### Results for point defects in crystals that contain gallium: outward shift of the neighbours and maximum shift of a host atom

We calculated the outward shift of the neighbours and maximum shift of a host atom of 15 point defects in crystals that contain gallium with SevenNet-0, using SevenNet, and the results are given below.

| crystal | crystal structure | defect | mean outward shift of neighbours (Å) | max. shift of a host atom (Å) |
|---|---|---|---|---|
| Al2GaAs3 | Cc | Al-on-Ga antisite, cell of 36 atoms | 0.0 | 0.02 |
| AlGaCu2O4 | P-3m1 | Al-on-Cu antisite, −1.2% biaxial strain in the (0001) plane, cell of 32 atoms | -0.1 | 0.07 |
| Lu2AlGaB8 | Amm2 | Ga-on-B antisite (site 2 of 5), cell of 24 atoms | 0.2 | 0.27 |
| AlGaInSb3 | Imm2 | Ga-on-In antisite, cell of 30 atoms | -0.1 | 0.13 |
| Ga2In3As5 | Cm | Ga-on-In antisite (site 3 of 3), cell of 30 atoms | -0.1 | 0.14 |
| GaInO3 | P6_3/mmc | In-on-Ga antisite, cell of 30 atoms | 0.1 | 0.16 |
| Li3Al2GaO6 | C2/m | Li-on-Al antisite, cell of 36 atoms | 0.1 | 0.16 |
| GaInSb2 | R3m | Ga vacancy, cell of 27 atoms | -0.2 | 0.32 |
| GaSe | – | Ga vacancy, sheet, cell of 35 atoms | -0.6 | 1.20 |
| Al6GaAs6P | Cm | P-on-As antisite (site 6 of 6), cell of 28 atoms | -0.1 | 0.08 |
| LuGaFeO4 | R3m | Fe-on-Lu antisite, cell of 28 atoms | 0.0 | 0.10 |
| GaAlAs2 | P2/m | As-on-Ga antisite, cell of 32 atoms | 0.1 | 0.11 |
| Ga2Se2S | Imm2 | Se-on-S antisite, cell of 45 atoms | 0.1 | 0.08 |
| CaGa2S4 | Cccm | Ga-on-Ca antisite, cell of 28 atoms | 0.1 | 0.06 |
| AlGa2N3 | I-4m2 | N vacancy (next to 2 Al and 2 Ga), cell of 29 atoms | -0.1 | 0.19 |

The maximum shift of a host atom and the outward shift of the neighbours did not appear to be related in any clear way here. The smallest maximum shift of a host atom in the table belonged to the Al-on-Ga antisite in Al2GaAs3 (0.02 Å), the largest to the Ga vacancy in GaSe (1.20 Å).